### Formation energy and volume per atom in crystals of space group P3m1 that contain nitrogen

Here are 16 crystals of space group P3m1 that contain nitrogen, each with its formation energy and volume per atom as calculated by PET-OMAD-S. The calculations were run in UPET 0.3.1.

```
crystal     formation energy (eV/atom)  volume per atom (Å³)
B8PN7                           -0.952                 6.597
B4AsN3                          -0.486                 7.501
HfNb2Mo3N6                      -0.930                10.368
NbMoCN                          -0.696                10.447
Al7GaN8                         -1.382                10.582
AlB3As2N2                       -0.214                11.076
ZrHfN2                          -1.924                11.536
HfTaCN                          -0.859                11.560
Sc3Al2BN6                       -1.291                11.605
NbAlN2                          -1.035                11.689
ZrZnN2                          -1.057                12.044
TaWN2                           -0.523                12.208
Sc3Ga2InN6                      -1.052                13.420
AlIn5N6                         -0.201                14.673
LuCuIN                          -0.781                19.305
Al3Ga3Sb5N                       0.013                25.773
```

There is no evident pattern connecting the volume per atom with the formation energy among these crystals. Of all the crystals in the table, Al3Ga3Sb5N has the largest volume per atom, at 25.773 Å³, and B8PN7 has the smallest, at 6.597 Å³. If we separate the 3 crystals that contain gallium from the rest, the mean volume per atom comes to 16.592 Å³ for that group and 11.585 Å³ for the others. Compare ZrHfN2 and HfTaCN. Their volume per atom hardly differs, at 11.536 Å³ and 11.560 Å³, while their formation energy is clearly apart, at -1.924 eV/atom and -0.859 eV/atom.

Whether every crystal listed here can actually be made is a question these calculations do not answer, and some of them have so far existed only in theory.